### Crystals of three elements compared by volume per atom, density and formation energy

Here are 15 crystals of three elements. Their volume per atom, density and formation energy were calculated with MACE-MPA-0 in MACE. Only the mean atomic mass is not a calculated value. It follows from the formula.

| crystal | structure | volume per atom (Å³) | density (g/cm³) | formation energy (eV/atom) | mean atomic mass (u) |
|---|---|---|---|---|---|
| AgSbS2 | R3m | 26.551 | 4.59 | -0.097 | 73.44 |
| In8CuAg3 | C222 | 22.528 | 8.02 | -0.021 | 108.81 |
| Sr2Ir2O5 | P4/mmm | 13.886 | 8.50 | -1.596 | 71.07 |
| LiTbSn | half-Heusler | 24.120 | 6.53 | -0.445 | 94.86 |
| TaAlO4 | I4_1md | 10.626 | 7.08 | -3.074 | 45.32 |
| ZrNiGe2 | P4/nmm | 16.384 | 7.48 | -0.593 | 73.79 |
| BC2N | P222_1 | 5.976 | 3.39 | -0.200 | 12.21 |
| Si4Ge11Sn | Pm | 23.319 | 4.58 | 0.032 | 64.37 |
| Ga2InAs3 | R3 | 25.823 | 5.13 | -0.297 | 79.84 |
| CoNi2Sn | F-43m | 12.961 | 9.45 | -0.027 | 73.76 |
| BiSbO3 | R-3 | 16.951 | 7.42 | -1.364 | 75.75 |
| MnCo6Pt | Fm-3m | 11.855 | 10.57 | -0.007 | 75.45 |
| Sn2TeSe | R-3m | 30.076 | 6.13 | -0.369 | 111.00 |
| LaCeH6 | R-3m | 10.320 | 5.73 | -0.614 | 35.63 |
| TbZn2Ga | Heusler | 18.324 | 8.14 | -0.295 | 89.85 |

At 30.076 Å³, the volume per atom of Sn2TeSe is the largest here. The volume per atom of BC2N, 5.976 Å³, is the smallest. A larger volume per atom usually goes with a higher mean atomic mass. An exception: AgSbS2 has a larger volume per atom than TbZn2Ga (26.551 Å³, 18.324 Å³), and still its mean atomic mass is lower (73.44 u, 89.85 u). Si4Ge11Sn and MnCo6Pt also break the trend: Si4Ge11Sn has the larger volume per atom (23.319 Å³ against 11.855 Å³), yet its mean atomic mass is lower (64.37 u against 75.45 u).